**Crystals that contain mercury: calculated density of states near the Fermi level, formation energy and volume per atom**

For this exercise we took 8 crystals that contain mercury and calculated their density of states near the Fermi level, formation energy and volume per atom with vdW-DF-C09, using SIESTA. The results are in the table.

| crystal | structure | DOS within 0.2 eV of the Fermi level (states/eV per atom) | formation energy (eV/atom) | volume per atom (Å³) |
|---|---|---|---|---|
| MnHg2Pb2 | Fmmm | 0.578 | 0.25 | 25.0 |
| MnGa2Hg2 | Fmmm | 0.528 | -0.04 | 19.5 |
| MnHg2Ge2 | Fmmm | 0.397 | 0.02 | 19.2 |
| MnHg2Sn2 | Fmmm | 0.389 | 0.07 | 22.2 |
| SrHgCl3 | R3c | 0.331 | -1.80 | 29.8 |
| Hg4SnS5 | R-3m | 0.208 | -0.47 | 21.1 |
| GaHgSe2 | R-3m | 0.192 | -0.40 | 21.8 |
| HgPb2Se3 | Immm | 0.105 | -0.47 | 27.2 |

The density of states near the Fermi level and the formation energy tended to move together. Crystals whose density of states near the Fermi level was higher mostly had a formation energy that was higher. The trend breaks for MnGa2Hg2 and MnHg2Sn2. Although the density of states near the Fermi level of MnGa2Hg2 is higher (0.528 states/eV per atom, compared with 0.389 states/eV per atom for MnHg2Sn2), the formation energy of MnGa2Hg2 is lower (-0.04 eV/atom, compared with 0.07 eV/atom). A second case that broke the pattern involved SrHgCl3 and GaHgSe2. For SrHgCl3 we obtained a density of states near the Fermi level of 0.331 states/eV per atom and a formation energy of -1.80 eV/atom, and for GaHgSe2 a density of states near the Fermi level of 0.192 states/eV per atom and a formation energy of -0.40 eV/atom. So SrHgCl3 had the higher density of states near the Fermi level, but its formation energy was lower. We split the table into two groups. The 4 crystals that contain manganese had a mean formation energy of 0.07 eV/atom, and the rest had a mean of -0.79 eV/atom. For the series MnHg2Ge2 0.02 eV/atom, MnHg2Sn2 0.07 eV/atom, MnHg2Pb2 0.25 eV/atom, we replaced one element by the next one down its group. The formation energy went up at every step.